This brief records the change in volume per atom and distance to the site's neighbours calculated for 6 silicon-doped crystals that contain bismuth. All values came from MACE-MPA-0 calculations run in MACE 0.3.16.

```
crystal   crystal structure                      defect  change in volume (%)  mean distance to neighbours (Å)
Ca4BiAs                I4mm  Si-doped, cell of 30 atoms                   0.5                           3.2146
AlAg6Bi                Pmm2  Si-doped, cell of 32 atoms                   0.0                           2.9538
AlGa4Bi5                 Cm  Si-doped, cell of 30 atoms                  −0.4                           2.7327
YPtBi          half-Heusler  Si-doped, cell of 24 atoms                  −2.1                           2.6618
InBiC3N6                R3c  Si-doped, cell of 44 atoms                  −8.0                           1.9359
CaBi2O4                Imma  Si-doped, cell of 28 atoms                  −4.7                           1.6939
```

The distance to the site's neighbours mostly rose with the change in volume per atom across the table. Si-doped CaBi2O4 (change in volume per atom −4.7 %, distance to the site's neighbours 1.6939 Å) and Si-doped InBiC3N6 (change in volume per atom −8.0 %, distance to the site's neighbours 1.9359 Å) did not fit: the crystal with the larger change in volume per atom had the smaller distance to the site's neighbours. Across the table, the distance to the site's neighbours ranged from 1.6939 Å for Si-doped CaBi2O4 to 3.2146 Å for Si-doped Ca4BiAs.